Calculated elastic constant C12 and elastic constant C44 of crystals that contain cobalt

In the table below, 8 crystals that contain cobalt are listed together with their elastic constant C12 and elastic constant C44, which were calculated with EAM using LAMMPS.

| crystal | C12 (GPa) | C44 (GPa) |
|---|---|---|
| CoNi3 (P4/mmm) | 165.6 | 99 |
| FeCo6Pt (Fm-3m) | 163.5 | 95 |
| FeCo3Ni3Pt (P4mm) | 153.1 | 108 |
| Co3Cu2Pt3 (R3m) | 149.2 | 49 |
| TiCo4W (P-6m2) | 142.2 | 52 |
| AlFeCo2 (P4/mmm) | 130.7 | 93 |
| FeCoNiPd (R3m) | 118.7 | 45 |
| TaCoW (P3m1) | 113.2 | 16 |

As a rule, the crystals with the higher elastic constant C44 are also those with the higher elastic constant C12. This does not hold for AlFeCo2 and Co3Cu2Pt3. The elastic constant C44 of AlFeCo2 is higher (93 GPa against 49 GPa), but its elastic constant C12 is lower (130.7 GPa against 149.2 GPa). The 4 crystals that contain iron have a mean elastic constant C44 of 85 GPa, the others one of 54 GPa. FeCo3Ni3Pt is found to have the highest elastic constant C44 in the table (108 GPa), while TaCoW has the lowest (16 GPa).